Calculated values of density and mean nearest-neighbour distance are given for 14 crystals that contain silicon. The calculations used SevenNet-0 in SevenNet. The mean atomic mass column follows directly from each formula and was not calculated.

\begin{tabular}{lrrrr}
\hline
crystal & structure & density (g/cm³) & mean atomic mass (u) & mean nearest-neighbour distance (Å) \\
\hline
Hf2Si & I4/mcm & 11.35 & 128.4 & 2.73 \\
Fe3Si & Cu3Au type & 7.19 & 48.9 & 2.52 \\
NbMoSiC & Pmm2 & 7.08 & 57.2 & 2.31 \\
NiMoSi & half-Heusler & 7.02 & 60.9 & 2.41 \\
CeNi2Si2 & I4/mmm & 6.73 & 62.7 & 2.48 \\
Ti3Co3Si2Ge & P-62m & 6.23 & 49.9 & 2.42 \\
CoNiMoSi6 & P3m1 & 5.08 & 42.5 & 2.32 \\
CoNiSi4 & R-3m & 4.86 & 38.3 & 2.31 \\
ZnSiO3 & C2/m & 4.80 & 28.3 & 1.78 \\
ZrTiSi4 & P2/c & 4.53 & 41.9 & 2.59 \\
LaScSi2O7 & C2 & 4.06 & 32.0 & 1.75 \\
Be2SiGeAs2P2 & P1 & 3.73 & 41.3 & 2.23 \\
ZrSiGeO6 & P2 & 2.83 & 32.0 & 1.71 \\
Si5Ge & I-4m2 & 2.82 & 35.5 & 2.38 \\
\hline
\end{tabular}

The mean nearest-neighbour distance and the mean atomic mass broadly move together: crystals with a larger mean nearest-neighbour distance generally have a higher mean atomic mass. ZrTiSi4 and NbMoSiC run against this: ZrTiSi4 has the larger mean nearest-neighbour distance (2.59 Å against 2.31 Å), yet its mean atomic mass is lower, 41.9 u against 57.2 u.